# Crystals of space group P-6m2 that contain bismuth compared by density and lattice parameter a

For 8 crystals of space group P-6m2 that contain bismuth, the density and lattice parameter a given here were computed with PBE, using SIESTA 5.4.2. Unlike the other columns, the mean atomic mass comes from the formula alone and not from the calculations.

| crystal | mean atomic mass (u) | density (g/cm³) | a (Å) |
|---|---|---|---|
| Sc6BiSb | 75 | 5.3 | 6.4741 |
| BaAgBi | 151 | 7.2 | 4.9911 |
| Zr6BiSb | 110 | 8.0 | 6.3481 |
| V6BiSb | 80 | 8.1 | 5.7132 |
| In2Bi3Sb | 163 | 8.3 | 4.3449 |
| BaHgBi | 182 | 8.3 | 5.1845 |
| Cu2SnBi | 114 | 9.0 | 4.3355 |
| Ni2BiSb | 112 | 9.8 | 4.0820 |

The largest lattice parameter a in the set belongs to Sc6BiSb (6.4741 Å), and the smallest belongs to Ni2BiSb (4.0820 Å). As a rule, though with exceptions, a crystal whose density is higher has a smaller lattice parameter a. Among the crystals that break the pattern are V6BiSb and BaAgBi, where a higher density for V6BiSb (8.1 g/cm³ against 7.2 g/cm³) goes with a larger lattice parameter a (5.7132 Å against 4.9911 Å).